The table below lists the minimum optical phonon frequency and shear modulus of 10 crystals of space group C2, as calculated with GFN1-xTB in tblite 0.8.0.

| crystal | min. optical phonon at Γ (cm⁻¹) | shear modulus (GPa) |
|---|---|---|
| HfTi5C2N2 | 109.9 | 69.21 |
| Al2GaIn2P5 | 80.0 | 32.70 |
| Ga3In2P5 | 79.7 | 35.04 |
| Al2AsP | 71.9 | 33.18 |
| Al5Ga2As7 | 65.8 | 28.45 |
| AlGa2As2P | 64.6 | 32.01 |
| Si5Ge6Sn | 56.4 | 36.19 |
| In7As2P5 | 49.3 | 20.97 |
| SiGe4Sn | 42.6 | 32.29 |
| In2AsP | 30.7 | 18.82 |

In this set, the shear modulus is highest for HfTi5C2N2 and lowest for In2AsP, with values of 69.21 GPa and 18.82 GPa. A higher shear modulus tends to go with a higher minimum optical phonon frequency in this table. Si5Ge6Sn and Al2GaIn2P5 run against this tendency. Although Si5Ge6Sn has the higher shear modulus (36.19 GPa, compared with 32.70 GPa for Al2GaIn2P5), its minimum optical phonon frequency of 56.4 cm⁻¹ is lower than the 80.0 cm⁻¹ of Al2GaIn2P5. A mean shear modulus of 26.69 GPa is found for the 5 crystals that contain arsenic, compared with 41.09 GPa for the rest. The shear modulus is nearly the same for Al2GaIn2P5 and SiGe4Sn, at 32.70 GPa and 32.29 GPa. Their minimum optical phonon frequency, however, is 80.0 cm⁻¹ and 42.6 cm⁻¹.